Computed Young's modulus, mean nearest-neighbour distance and Debye temperature of crystals of two elements

The table lists the Young's modulus, mean nearest-neighbour distance and Debye temperature of 13 crystals of two elements, calculated with SG4 in VASP.

| crystal | structure | Young's modulus (GPa) | mean nearest-neighbour distance (Å) | elastic Debye temperature (K) |
|---|---|---|---|---|
| HgSe | zinc blende | 39 | 2.66 | 145.3 |
| HgS | zinc blende | 43 | 2.55 | 163.7 |
| InAs | zinc blende | 67 | 2.63 | 233.9 |
| SnO2 | I4_1/amd | 135 | 2.07 | 401.6 |
| SnO2 | Pbca | 187 | 2.05 | 470.8 |
| Mg2C | antifluorite | 195 | 2.35 | 795.8 |
| TeO3 | R-3c | 226 | 1.93 | 578.8 |
| SnO2 | rutile | 227 | 2.07 | 516.6 |
| ReO3 | ReO3 type | 337 | 1.88 | 594.1 |
| WMo3 | Fm-3m | 350 | 2.72 | 434.9 |
| WMo | CsCl type | 375 | 2.72 | 414.7 |
| W3Mo | Fm-3m | 393 | 2.73 | 394.9 |
| Be2C | antifluorite | 518 | 1.87 | 1689.5 |

W3Mo has the largest mean nearest-neighbour distance in the table, at 2.73 Å, and Be2C the smallest, at 1.87 Å. Crystals with a larger mean nearest-neighbour distance mostly have a lower Debye temperature. One exception is WMo3 compared with HgS. Its mean nearest-neighbour distance is larger (2.72 Å against 2.55 Å), while its Debye temperature is higher (434.9 K against 163.7 K). ReO3 and Be2C have nearly the same mean nearest-neighbour distance, 1.88 Å and 1.87 Å, but clearly different Debye temperatures, 594.1 K and 1689.5 K.